Computed mean nearest-neighbour distance and band gap of crystals of space group I-42d

Here are the mean nearest-neighbour distance and band gap for 6 crystals of space group I-42d. All values were calculated with MS2, using VASP.

```
crystal  mean nearest-neighbour distance (Å)  band gap (eV)
SnPb3                                  3.109          0.000
Sn3Pb                                  3.017          0.000
AlAgSe2                                2.456          1.674
SnS2                                   2.407          2.427
AlAgS2                                 2.329          2.369
GeS2                                   2.217          3.217
```

Crystals with a larger band gap mostly have a smaller mean nearest-neighbour distance. SnS2 and AlAgS2 go against this. The band gap of SnS2 is larger (2.427 eV against 2.369 eV), but its mean nearest-neighbour distance is larger than that of AlAgS2 (2.407 Å against 2.329 Å). The smallest mean nearest-neighbour distance belongs to GeS2, at 2.217 Å. The largest belongs to SnPb3, at 3.109 Å.